Computed distance to the site's neighbours and change in volume per atom of point defects in crystals that contain arsenic

This memo covers 11 point defects in crystals that contain arsenic. For each one the table gives distance to the site's neighbours and change in volume per atom, as calculated with r2SCAN in the unnamed plane-wave code.

| crystal | crystal structure | defect | mean distance to neighbours (Å) | change in volume (%) |
|---|---|---|---|---|
| Ba2MgAs2 | Cmc2_1 | Rb-doped, cell of 30 atoms | 3.4285 | 0.216 |
| Ag3AsS4 | Pmn2_1 | Br-doped, cell of 32 atoms | 2.8046 | 1.032 |
| Al5GaAs6 | Pmm2 | Se-doped, cell of 48 atoms | 2.5615 | 0.100 |
| GaAs | Pa-3 | Ge-doped, cell of 32 atoms | 2.4625 | −0.315 |
| In7As5P2 | R3m | 6.67% Ge | 2.6045 | 0.030 |
| Cu3AsSe4 | I-42m | S-doped, cell of 32 atoms | 2.2790 | −0.992 |
| Al6As | R-3m | 2.08% Ge | 2.5989 | −0.102 |
| ZrAs | P6_3/mmc | P-doped, cell of 32 atoms | 2.5776 | −0.582 |
| ZnGeAs2 | I-42d | Bi-doped, cell of 32 atoms | 2.7470 | 2.852 |
| Y4As3F3 | P2/m | 16.7% O | 1.9876 | −0.798 |
| SnAs | rock salt | 3.7% Sb | 2.9802 | 0.908 |

In most cases a larger distance to the site's neighbours goes along with a larger change in volume per atom. Rb-doped Ba2MgAs2 goes against this: its distance to the site's neighbours is larger than that of Bi-doped ZnGeAs2 (3.4285 Å against 2.7470 Å), yet its change in volume per atom is smaller (0.216 % against 2.852 %). For change in volume per atom, the range runs from −0.992 % for S-doped Cu3AsSe4 up to 2.852 % for Bi-doped ZnGeAs2.